**Calculated effective electron mass and layer spacing of sheets that contain tellurium**

The table lists the effective electron mass and layer spacing of 6 sheets that contain tellurium. We calculate all values with PBE+D3(BJ) in GPAW.

| crystal | form | electron mass (mₑ) | layer spacing (Å) |
|---|---|---|---|
| Hf3TeS5 | 2 layers | 0.403 | 6.10 |
| Ga2TeSe | 3 layers | 0.142 | 8.14 |
| GaTe | 4 layers | 0.259 | 8.36 |
| GaInTeSe | 3 layers | 0.153 | 8.37 |
| Sb2TeSeS | 2 layers | 0.120 | 9.52 |
| BiSbTe2Se | 2 layers | 0.086 | 9.87 |

The table spans layer spacing values between 6.10 Å, for Hf3TeS5, and 9.87 Å, for BiSbTe2Se. The layer spacing and the effective electron mass run in opposite directions: where the layer spacing is larger, the effective electron mass is usually smaller. GaTe and Ga2TeSe illustrate a departure: the layer spacing is 8.36 Å for GaTe and 8.14 Å for Ga2TeSe, but the effective electron mass of GaTe (0.259 mₑ) is larger than that of Ga2TeSe (0.142 mₑ).